# The effective electron masses of crystals that contain germanium

This table brings together 6 crystals that contain germanium and reports their effective electron masses, which we compute with revPBE in SIESTA. A prior relaxation with r2SCAN supplies the crystal structures for these calculations. Unlike the other columns, the mean atomic mass needs no calculation, since the formula fixes it.

| crystal | structure | electron mass (mₑ) | mean atomic mass (u) |
|---|---|---|---|
| Si3GeO8 | C2 | 0.661 | 23.74 |
| SiGeO4 | C222_1 | 0.570 | 27.45 |
| SiGe3O8 | C2 | 0.536 | 31.16 |
| Si5Ge7N16 | P1 | 0.454 | 31.18 |
| GeO2 | P4_12_12 | 0.475 | 34.88 |
| Si5Ge7P16 | P1 | 0.367 | 40.87 |

- Of all entries, Si3GeO8 shows the largest effective electron mass (0.661 mₑ), while Si5Ge7P16 shows the smallest (0.367 mₑ).
- On the whole, the mean atomic mass falls as the effective electron mass rises: where the effective electron mass is larger, the mean atomic mass is mostly lower.
- GeO2 and Si5Ge7N16 run against this trend: GeO2 has the larger effective electron mass (0.475 mₑ against 0.454 mₑ), yet its mean atomic mass is higher, 34.88 u against 31.18 u.